**Computed distance to the site's neighbours and change in volume per atom for point defects in crystals that contain tantalum**

We calculated the distance to the site's neighbours and change in volume per atom of 12 point defects in crystals that contain tantalum with PET-MAD-S 1.6, using UPET 0.3.1, and list them in the following table.

| crystal | crystal structure | defect | mean distance to neighbours (Å) | change in volume (%) |
|---|---|---|---|---|
| TaNb3C4 | C2/m | 25% H | 2.268 | -2.1 |
| HfTaC2 | R-3m | 25% W | 2.227 | -1.2 |
| TiTaAl8 | P2/m | Ga-doped, cell of 40 atoms | 2.852 | 0.0 |
| TaWN2 | Pmm2 | 12.5% O | 2.240 | 0.2 |
| Ta2NbIr | Heusler | Hf-doped, cell of 32 atoms | 2.835 | 0.4 |
| TaNbC2 | R-3m | B-doped, cell of 28 atoms | 2.217 | 0.5 |
| ScTaNb2Re2 | Imm2 | 8.33% Zr | 2.722 | 0.6 |
| Ta2Si | I4/mcm | Ga-doped, cell of 24 atoms | 2.636 | 0.6 |
| TaNbAsP | Imm2 | 11.1% Sn | 2.707 | 1.3 |
| TaMoCN | R3m | F-doped, cell of 28 atoms | 2.497 | 1.5 |
| TaNbN | P3m1 | Bi-doped, cell of 27 atoms | 2.655 | 2.4 |
| TaNbCN | P3m1 | 25% Se | 2.438 | 8.0 |

The table shows no clear relation between distance to the site's neighbours and change in volume per atom. For the 4 crystals that contain nitrogen, the mean change in volume per atom comes to 3.0 %. The other crystals average 0.0 %.